### Films with (11-20) faces that contain silicon: calculated surface energy and mean nearest-neighbour distance

The values in the table were obtained from PET-MAD-S 1.6 calculations in UPET 0.3.1 and cover the surface energy and mean nearest-neighbour distance of 13 films with (11-20) faces that contain silicon.

| crystal | crystal structure | film | surface energy (J/m²) | mean nearest-neighbour distance (Å) |
|---|---|---|---|---|
| Si2GeSnC2(11-20) | P3m1 | 3.5 Å | 0.930 | 1.921 |
| ZnSiN2(11-20) | R3m | 7.7 Å | 1.250 | 1.753 |
| NbSi3C4(11-20) | R3m | 4.7 Å | 2.525 | 1.845 |
| ZnSiSbAs(11-20) | R3m | 4.1 Å | 0.581 | 2.357 |
| ZrSiC2(11-20) | R3m | 8.2 Å | 1.301 | 1.931 |
| WSiC2(11-20) | R3m | 7.8 Å | 2.396 | 1.880 |
| GeSiC2(11-20) | R3m | 6.3 Å | 2.037 | 1.686 |
| LiSiGe(11-20) | R3m | 9.7 Å | 1.084 | 2.489 |
| CaSi2(11-20) | CdI2 type | 5.8 Å | 0.813 | 2.651 |
| MgSiN2(11-20) | R-3m | 4.2 Å | 2.877 | 1.879 |
| SnGeSiC(11-20) | R3m | 3.7 Å | 0.974 | 1.997 |
| SrAl2GaSi(11-20) | P-3m1 | 4.2 Å | 0.842 | 2.631 |
| LaAlSi2(11-20) | P-3m1 | 6.2 Å | 1.027 | 2.610 |

- The surface energy ranged from 0.581 J/m² for ZnSiSbAs(11-20) to 2.877 J/m² for MgSiN2(11-20), so these two crystals had the lowest and the highest surface energy in the set.
- Across the table, the surface energy was generally lower for crystals whose mean nearest-neighbour distance was larger.
- Against this tendency, WSiC2(11-20) had a larger mean nearest-neighbour distance than ZnSiN2(11-20) (1.880 Å against 1.753 Å) but a surface energy that was higher (2.396 J/m² against 1.250 J/m²).